**Results for point defects in crystals that contain lead: change in volume per atom and distance to the site's neighbours**

This table holds calculated values of change in volume per atom and distance to the site's neighbours for 12 point defects in crystals that contain lead. The calculations used r2SCAN and were run in VASP 6.6.1.

```
crystal     crystal structure                      defect  change in volume (%)  mean distance to neighbours (Å)
PdPb2                  I4/mcm  Ga-doped, cell of 24 atoms                  -1.5                             3.35
Au2Pb             cubic Laves  Al-doped, cell of 24 atoms                  -1.5                             3.31
SnPb3Te3Se             P4/mmm  Bi-doped, cell of 32 atoms                   0.5                             3.21
CdPbTeSe                  R3m                      25% Cl                  -1.3                             3.11
PbS                 rock salt  Au-doped, cell of 32 atoms                  -0.1                             3.01
Pb2SeS                   R-3m                       25% P                  -1.5                             2.94
Sn4PbSe5               I4/mmm                      20% As                  -2.8                             2.94
CdPb3S4                  Pmmm                    8.33% Sb                  -0.1                             2.85
PbSnS2                 P4/mmm  Sb-doped, cell of 32 atoms                  -0.9                             2.83
GePb              zinc blende                    12.5% Bi                   1.2                             2.81
K2Ge2Pb2O7                P-3  Ba-doped, cell of 39 atoms                  -1.6                             2.76
TaPbSe2                 P-6m2                     11.1% W                  -0.3                             2.56
```

Sorting the crystals by change in volume per atom gives no recognizable pattern in the distance to the site's neighbours. The distance to the site's neighbours is largest for Ga-doped PdPb2 at 3.35 Å and smallest for TaPbSe2 with 11.1% W at 2.56 Å.